In this round I calculated transverse speed of sound, formation energy and Poisson's ratio for 7 crystals that contain zinc using SevenNet 0.13.0 with SevenNet-0, and I list the values here.

```
crystal            transverse speed of sound (km/s)  formation energy (eV/atom)  Poisson's ratio
ZnBe2Cd2Te5 (R3m)                             1.587                     -0.3872           0.3593
MgZnSn2As4 (Aem2)                             1.816                     -0.2450           0.3499
MnZn4 (Im-3m)                                 2.237                      0.1394           0.3374
MnZnS2 (R3m)                                  2.385                     -0.6846           0.3547
MgZnCdO3 (Cm)                                 2.557                     -1.7108           0.3664
ZnSiO3 (Ibam)                                 2.979                     -2.2792           0.3891
Mg4Zn3O7 (R-3m)                               3.780                     -2.1343           0.3019
```

On the whole, a lower transverse speed of sound is mostly found in the crystals whose formation energy is higher. The trend fails for MnZn4 and ZnBe2Cd2Te5. MnZn4 leads in formation energy, 0.1394 eV/atom to -0.3872 eV/atom, and yet its transverse speed of sound of 2.237 km/s is higher than the 1.587 km/s of ZnBe2Cd2Te5. The mean formation energy differs between the two groups, at -2.0414 eV/atom for the 3 crystals that contain oxygen and -0.2944 eV/atom for all others. The formation energy ranges from -2.2792 eV/atom for ZnSiO3 to 0.1394 eV/atom for MnZn4.